**Table of films with (100) faces that contain sulfur with their band gap and ionisation energy**

Here we compare 11 films with (100) faces that contain sulfur by their band gap and ionisation energy. All values come from calculations with PBE in VASP.

| crystal | crystal structure | film | band gap (eV) | ionisation energy (eV) |
|---|---|---|---|---|
| Zn2CdSeS2(100) | Imm2 | 8.0 Å | 1.851 | 5.86 |
| AlGaS3(100) | C2/m | 22.7 Å | 1.389 | 6.03 |
| Ga2SeS2(100) | Imm2 | 5.6 Å | 1.708 | 5.91 |
| Cd5Te2S3(100) | I-4m2 | 8.8 Å | 1.093 | 5.32 |
| Cd4HgS5(100) | I-4m2 | 6.3 Å | 1.444 | 5.78 |
| Zn5TeSeS3(100) | Imm2 | 6.0 Å | 1.361 | 5.14 |
| Zn2CdS3(100) | I-4m2 | 7.9 Å | 1.964 | 5.96 |
| NaBiSeS(100) | Pmn2_1 | 8.4 Å | 0.630 | 4.51 |
| Cd3TeSeS(100) | Imm2 | 4.4 Å | 1.614 | 5.38 |
| CdSO4(100) | Pmn2_1 | 13.1 Å | 2.761 | 7.61 |
| CdHg4S5(100) | I-4m2 | 4.2 Å | 1.323 | 5.67 |

Of all entries, CdSO4(100) has the highest ionisation energy, at 7.61 eV, and NaBiSeS(100) the lowest ionisation energy, at 4.51 eV. Crystals with a higher ionisation energy mostly have a larger band gap as well. AlGaS3(100) runs against this tendency: its ionisation energy is higher than that of Zn2CdSeS2(100) (6.03 eV against 5.86 eV), yet its band gap is smaller (1.389 eV against 1.851 eV). Crystals that contain selenium, 5 in this table, reach a mean ionisation energy of 5.36 eV, while the others average 6.06 eV.